### Net spin moment per atom, Fermi velocity and degree of spin polarisation near the Fermi level of crystals that contain chromium

Recorded below are the net spin moment per atom, Fermi velocity and degree of spin polarisation near the Fermi level of 14 crystals that contain chromium. Every value was calculated with WC using FLEUR. The structures used here come from an earlier relaxation carried out with PBEsol.

```
crystal  structure  net moment per atom (μB)  mean Fermi velocity (×10⁵ m/s)  degree of spin polarisation (%)
CrFe3       P4/mmm                      1.42                             2.2                             34.8
CrFe3         R-3m                      1.35                             3.1                             20.1
CrSb     NiAs type                      1.30                             4.5                             24.6
Zn2CrFe     P4/mmm                      1.25                             2.4                             28.3
ZrCrCN      P4/mmm                      0.63                             3.4                             56.9
HfCrN2       P-3m1                      0.58                             3.5                             27.2
CrFeAsP       P3m1                      0.58                             3.2                             28.3
ZrCrN2        R-3m                      0.50                             6.2                             88.5
TaCrC2        R-3m                      0.39                             3.5                             31.7
TiCrCN         R3m                      0.39                             2.4                             42.5
HfCrC2      P4/mmm                      0.38                             3.2                             50.0
CrC      rock salt                      0.32                             2.8                             37.1
Cr3Si        Fm-3m                      0.22                             3.0                              1.9
CrH2      fluorite                      0.19                             3.3                              0.2
```

No clear relation between the net spin moment per atom and the degree of spin polarisation near the Fermi level appears in this table. Of the crystals in the table, ZrCrN2 has the highest degree of spin polarisation near the Fermi level, at 88.5 %, and CrH2 the lowest, at 0.2 %.